Calculated density and mean nearest-neighbour distance for crystals that contain tantalum

The 15 crystals that contain tantalum in this table are compared by density and mean nearest-neighbour distance. The calculations used SevenNet-0 and were run in SevenNet 0.13.0. Unlike the calculated properties, the mean atomic mass requires nothing beyond the formula.

| crystal | structure | density (g/cm³) | mean nearest-neighbour distance (Å) | mean atomic mass (u) |
|---|---|---|---|---|
| TaHg3 | Cu3Au type | 15.631 | 3.09 | 195.7 |
| Ta2W | P-3m1 | 17.218 | 2.81 | 181.9 |
| TaPtIrW | Pmm2 | 19.668 | 2.78 | 188.0 |
| TaInSe2 | P-6m2 | 7.768 | 2.71 | 113.4 |
| HfTiTa2Si8 | P2 | 7.492 | 2.59 | 67.7 |
| Ta3SnS6 | P6_3/mcm | 6.545 | 2.53 | 85.4 |
| Ta2CN | P-6m2 | 14.193 | 2.24 | 97.0 |
| LiTa2InN4 | I-4m2 | 10.328 | 2.17 | 67.5 |
| TiTaNbN3 | Imm2 | 9.544 | 2.16 | 60.6 |
| TaRuPb2O6 | P4/mmm | 9.858 | 2.15 | 79.2 |
| TaC | P6_3/mmc | 12.174 | 2.13 | 96.5 |
| Li4YTaO6 | C2 | 5.172 | 2.07 | 32.8 |
| TaCrO4 | I4_1md | 7.238 | 1.98 | 49.5 |
| TaSbO5 | P2/m | 6.393 | 1.95 | 54.7 |
| TaVO5 | I4mm | 4.198 | 1.83 | 44.6 |

TaHg3 has the largest mean nearest-neighbour distance in the table (3.09 Å). The smallest mean nearest-neighbour distance is found for TaVO5 (1.83 Å). There is a general tendency for the mean atomic mass to be higher where the mean nearest-neighbour distance is larger. The tendency does not hold for HfTiTa2Si8 and TaC. The mean nearest-neighbour distance of HfTiTa2Si8, 2.59 Å, is larger than that of TaC, 2.13 Å, but its mean atomic mass, 67.7 u, is lower than the 96.5 u of TaC.